The 8 crystals that contain zirconium in the table come with their band gaps. These are LDA results from SIESTA 5.4.2. Before these calculations, all structures had been relaxed with PBE+D3(BJ). Note on the mass column: these values come from the formulas, not from the calculations. Some of these crystals exist only on paper. Calculations of this kind do not tell us which ones can be made.

```
crystal    structure  mean atomic mass (u)  band gap (eV)
BaZrTe6         Amm2                124.27           0.00
ZrNb2SnS8       P3m1                 54.35           0.00
Zr3NbSe8        Pmm2                 83.20           0.00
ZrHfTe2S2         Pm                 98.17           0.00
ZrSnSe2S2       P3m1                 72.00           0.46
ZrS2       CdI2 type                 51.78           0.50
ZrHf2S6          R-3                 71.17           0.62
ZrPCl           P3m1                 52.55           1.67
```

Crystals with a higher mean atomic mass mostly have a smaller band gap. ZrSnSe2S2 breaks the pattern when set beside ZrNb2SnS8. Its mean atomic mass is higher (72.00 u against 54.35 u). Its band gap, however, is larger (0.46 eV against 0.00 eV). The mean atomic mass of ZrS2 (51.78 u) is close to that of ZrPCl (52.55 u). The band gap, however, is 0.50 eV for ZrS2 and 1.67 eV for ZrPCl.